### Data on elemental crystals: density of states near the Fermi level and volume per atom

The density of states near the Fermi level and volume per atom of the 11 elemental crystals in the following table are calculated values, obtained with r2SCAN as implemented in the unnamed code.

| crystal | structure | DOS within 0.2 eV of the Fermi level (states/eV per atom) | volume per atom (Å³) |
|---|---|---|---|
| Sn | hcp | 0.48 | 26.9 |
| Nb | Fddd | 1.06 | 18.4 |
| Ir | P4_2/mnm | 1.04 | 14.4 |
| W | Cccm | 0.92 | 16.3 |
| Nb | Cccm | 1.01 | 18.5 |
| In | R-3m | 0.50 | 26.3 |
| Ta | bcc | 1.28 | 18.0 |
| In | Cmcm | 0.45 | 26.6 |
| Sn | P6_3/mmc | 0.03 | 35.4 |
| Sn | diamond | 0.03 | 35.4 |
| Mo | Cccm | 1.03 | 16.0 |

There is a general tendency for the density of states near the Fermi level to be lower in crystals whose volume per atom is larger. The tendency does not hold for every pair. Nb (Fddd) has the larger volume per atom (18.4 Å³ against 16.3 Å³ for W), yet its density of states near the Fermi level of 1.06 states/eV per atom is higher than that of W, at 0.92 states/eV per atom. A further exception concerns Ta and Ir: Ta has the larger volume per atom of the two, 18.0 Å³ against 14.4 Å³, yet its density of states near the Fermi level is higher than that of Ir, with 1.28 states/eV per atom compared with 1.04 states/eV per atom.